Calculated elastic constant C11, elastic constant C13, density and longitudinal speed of sound of crystals of three elements

Below are 18 crystals of three elements with their elastic constant C11, elastic constant C13, density and longitudinal speed of sound, all calculated with PET-OMat-S using UPET.

| crystal | C11 (GPa) | C13 (GPa) | density (g/cm³) | longitudinal speed of sound (km/s) |
|---|---|---|---|---|
| AlInPt5 (P4/mmm) | 222.57 | 152.2 | 15.892 | 3.911 |
| CoNi2Pt2 (R3m) | 371.56 | 125.4 | 14.421 | 4.844 |
| WMoGe (R3m) | 215.72 | 133.4 | 12.191 | 4.493 |
| TaCrN2 (R-3m) | 486.89 | 225.5 | 11.211 | 6.176 |
| Al4CoPt3 (R3) | 280.99 | 122.1 | 10.985 | 5.005 |
| InNi3Bi (P-6m2) | 166.77 | 54.3 | 9.942 | 4.026 |
| NbSiBi (P4/nmm) | 186.91 | 69.9 | 9.164 | 4.793 |
| Co3PtSi4 (R3) | 307.48 | 147.5 | 8.513 | 5.997 |
| NiCuTe2 (R-3m) | 110.27 | 66.8 | 7.993 | 3.749 |
| TaSiC2 (P-4m2) | 310.95 | 152.1 | 7.805 | 5.824 |
| AlCoNi2 (R-3m) | 273.12 | 94.1 | 7.284 | 6.052 |
| In5BN6 (P31m) | 220.19 | 84.6 | 6.684 | 5.766 |
| Al5FeCu4 (P4/mmm) | 168.38 | 117.4 | 5.734 | 5.687 |
| ZnGeSb2 (I-42d) | 59.25 | 34.3 | 5.346 | 3.639 |
| In2CS (P3m1) | 123.77 | 25.2 | 5.298 | 4.488 |
| MgVN2 (P6_3/mmc) | 433.44 | 74.3 | 4.643 | 9.312 |
| Si14GeSn (P-42m) | 136.01 | 52.6 | 2.837 | 7.384 |
| Mg5TeS4 (I-4m2) | 78.74 | 41.4 | 2.498 | 5.365 |

The highest elastic constant C13 belongs to TaCrN2, at 225.5 GPa, and the lowest elastic constant C13 to In2CS, at 25.2 GPa. Crystals with a higher elastic constant C13 mostly have a higher elastic constant C11. The tendency does not hold for AlInPt5 against MgVN2. With an elastic constant C13 of 152.2 GPa against 74.3 GPa, AlInPt5 still has an elastic constant C11 of 222.57 GPa, which is lower than the 433.44 GPa of MgVN2. The 4 crystals that contain platinum have a mean elastic constant C13 of 136.8 GPa, the others one of 87.6 GPa.